We calculated the transverse speed of sound, longitudinal speed of sound, formation energy and shear modulus of 8 crystals that contain sodium with PBE in SIESTA 5.4.2. The table gives the values.

| crystal | structure | transverse speed of sound (km/s) | longitudinal speed of sound (km/s) | formation energy (eV/atom) | shear modulus (GPa) |
|---|---|---|---|---|---|
| Na2LiAlF6 | Fm-3m | 3.5 | 6.0 | -3.2383 | 36 |
| NaLiNb2O4 | P-3m1 | 4.2 | 7.0 | -2.3691 | 97 |
| KNa3I4 | Pm-3m | 1.5 | 2.8 | -1.6342 | 8 |
| NaLuO2 | I4_1/amd | 2.8 | 4.9 | -2.8235 | 56 |
| NaZn2TlF6 | Pmm2 | 2.3 | 4.4 | -2.4042 | 28 |
| Na2TaNbO6 | P4/mmm | 4.5 | 7.8 | -2.6338 | 109 |
| NaHF2 | R-3m | 2.4 | 4.7 | -2.3672 | 12 |
| Na2Sn2O3 | R-3m | 2.2 | 3.8 | -1.3031 | 20 |

The formation energy and the longitudinal speed of sound mostly ran in opposite directions: crystals with a higher formation energy generally showed a lower longitudinal speed of sound. The tendency did not hold for NaLiNb2O4 and NaLuO2. Although the formation energy of NaLiNb2O4 was higher (-2.3691 eV/atom, compared with -2.8235 eV/atom), its longitudinal speed of sound came out higher (7.0 km/s, compared with 4.9 km/s). The tendency was also broken by Na2TaNbO6 and Na2LiAlF6. At -2.6338 eV/atom, the formation energy of Na2TaNbO6 was higher than the -3.2383 eV/atom of Na2LiAlF6, but the longitudinal speed of sound of Na2TaNbO6, at 7.8 km/s, was higher than the 6.0 km/s found for Na2LiAlF6. Although their formation energy was almost equal, at -2.3691 eV/atom for NaLiNb2O4 and -2.3672 eV/atom for NaHF2, the longitudinal speed of sound differed clearly, with 7.0 km/s for NaLiNb2O4 and 4.7 km/s for NaHF2.